## Table: volume per atom, density and shear modulus of crystals that contain oxygen

For 10 crystals that contain oxygen, the volume per atom, density and shear modulus were calculated with SevenNet-0 using SevenNet 0.13.0, and the results are collected in the table below.

```
crystal,structure,volume per atom (Å³),density (g/cm³),shear modulus (GPa)
Li7HfO6,R3,9.99,3.8,41.7
MgZn6CdO8,Pm,12.91,5.3,36.0
CuSi2SnO6,C2/c,13.24,4.2,36.1
Ba2CaNb4PbO12,I4/mmm,13.94,6.5,59.3
Si6GeCO16,P-4,14.04,2.5,33.3
MgZnCd2O4,Pm,14.43,5.4,28.3
Ag3AsO3,R3c,14.53,7.3,18.9
GeSnTe2O2,Cmmm,21.42,6.2,24.2
Sr2NbBiO6,Amm2,24.34,3.9,10.5
Rb3K3Ag2O2,P-4m2,33.22,3.1,10.6
```

The highest shear modulus here is that of Ba2CaNb4PbO12, 59.3 GPa, and the lowest is found for Sr2NbBiO6, 10.5 GPa. As the volume per atom becomes larger, the shear modulus mostly becomes lower, with some exceptions.

The trend does not hold everywhere. Compare Ba2CaNb4PbO12 and MgZn6CdO8, with a volume per atom of 13.94 Å³ and 12.91 Å³ respectively. Although Ba2CaNb4PbO12 has the larger volume per atom, its shear modulus of 59.3 GPa is higher than the 36.0 GPa found for MgZn6CdO8. Compare Ba2CaNb4PbO12 and Si6GeCO16. Their volumes per atom are close, 13.94 Å³ and 14.04 Å³, yet their shear moduli are not: 59.3 GPa for Ba2CaNb4PbO12 against 33.3 GPa for Si6GeCO16.